This table contains 8 selenium-doped crystals together with their substitution energy and change in volume per atom. None of the values were taken from elsewhere, since I calculated all of them with LDA in the unnamed plane-wave code.

```
crystal      crystal structure                      defect  substitution energy (eV)  change in volume (%)
Nb2VWO8                   P2/m  Se-doped, cell of 24 atoms                      6.15                 5.066
InAs               zinc blende  Se-doped, cell of 32 atoms                      2.56                 0.734
Sr2Cu3Cl2O4             I4/mmm  Se-doped, cell of 33 atoms                      2.50                -1.332
SrCuSO                      Pm  Se-doped, cell of 32 atoms                      0.48                 0.654
Cs2Nb2I3Br3               Amm2  Se-doped, cell of 30 atoms                      0.47                -1.914
MgSnTeS                    R3m  Se-doped, cell of 52 atoms                      0.30                 0.466
Hg2AsI                     R3m  Se-doped, cell of 28 atoms                      0.14                -2.294
Ru2PS2Br                  P2_1  Se-doped, cell of 24 atoms                      0.00                -0.772
```

The change in volume per atom ranges from -2.294 % for Se-doped Hg2AsI to 5.066 % for Se-doped Nb2VWO8. When I compared the substitution energy with the change in volume per atom, a higher substitution energy was most of the time linked to a larger change in volume per atom. I noticed at least one case that does not fit. With 2.50 eV, the substitution energy of Se-doped Sr2Cu3Cl2O4 is higher than the 0.30 eV of Se-doped MgSnTeS, but the change in volume per atom of Se-doped Sr2Cu3Cl2O4 is smaller, at -1.332 % against 0.466 %. If I only take the 3 crystals that contain oxygen, the mean change in volume per atom is 1.463 %. The other crystals give a mean of -0.756 %. I treated the defects as neutral, and the defect energies are given for exchange of atoms with the pure elements.